Here we have 12 crystals that contain tellurium. For each one the table gives the formation energy, mean nearest-neighbour distance, density and density of states near the Fermi level. These are calculated values, from PBE+D3(BJ) runs in VASP.

```
crystal             formation energy (eV/atom)  mean nearest-neighbour distance (Å)  density (g/cm³)  DOS within 0.2 eV of the Fermi level (states/eV per atom)
Sc2TeSeO (R3m)                          -2.004                                 2.47              5.4                                                       0.16
ZrHf2Te3Se3 (P3m1)                      -1.084                                 2.74              7.4                                                       0.24
ZrTiPTe2 (C2/m)                         -1.032                                 2.64              6.3                                                       0.45
ZrPtTeSe3 (Cm)                          -0.711                                 2.59              7.5                                                       0.26
HfTaTe4 (P2/m)                          -0.548                                 2.81              9.0                                                       0.51
TiSnTe4 (P3m1)                          -0.349                                 2.86              6.6                                                       0.59
NiTe2 (CdI2 type)                       -0.269                                 2.58              8.0                                                       0.53
Ga2Te3 (R-3m)                           -0.192                                 2.79              6.7                                                       0.34
Ga3SbTe6 (R3m)                          -0.163                                 2.84              6.7                                                       0.41
TaSn2Te6 (P-3m1)                        -0.129                                 2.91              7.6                                                       0.65
PtMoTe2S2 (P-6m2)                       -0.070                                 2.58              8.1                                                       0.56
ReWTe3Se (P3m1)                         -0.024                                 2.65             10.1                                                       0.56
```

The density of states near the Fermi level and the formation energy tend to rise together in this table. A crystal with a higher density of states near the Fermi level will most often have a higher formation energy. A few may break the pattern. Here is a case that breaks the rule. HfTaTe4 has a density of states near the Fermi level of 0.51 states/eV per atom, Ga2Te3 one of 0.34 states/eV per atom. So the density of states near the Fermi level is higher for HfTaTe4. Its formation energy is -0.548 eV/atom, though, and that is lower than -0.192 eV/atom for Ga2Te3. Split the table in two. The 4 crystals that contain selenium have a mean formation energy of -0.956 eV/atom. The others have a mean of -0.344 eV/atom. Start with the extremes. ReWTe3Se has the highest formation energy in the table, at -0.024 eV/atom. Sc2TeSeO has the lowest, at -2.004 eV/atom.